Listed here are 6 crystals that contain tungsten together with their densities of states near the Fermi level, which were computed with PW91 using FLEUR MaX-R8.1. The crystal structures used here had been relaxed beforehand with LDA. Unlike the other columns, the mean atomic mass is derived from the formula rather than calculated.

| crystal | structure | DOS within 0.2 eV of the Fermi level (states/eV per atom) | mean atomic mass (u) |
|---|---|---|---|
| Ta2W | CdI2 type | 0.9 | 181.9 |
| TiTaWMo | Cmm2 | 1.0 | 127.2 |
| WMo2 | CdI2 type | 0.6 | 125.2 |
| WB | I4_1/amd | 0.3 | 97.3 |
| HfZn6W | P4/mmm | 0.3 | 94.3 |
| ZrZn6W | P4/mmm | 0.3 | 83.4 |

There is a general tendency for the mean atomic mass to be higher in crystals whose density of states near the Fermi level is higher. This is not without exceptions. TiTaWMo, whose density of states near the Fermi level of 1.0 states/eV per atom is higher than that of Ta2W (0.9 states/eV per atom), has a mean atomic mass of 127.2 u, which is lower than the 181.9 u of Ta2W.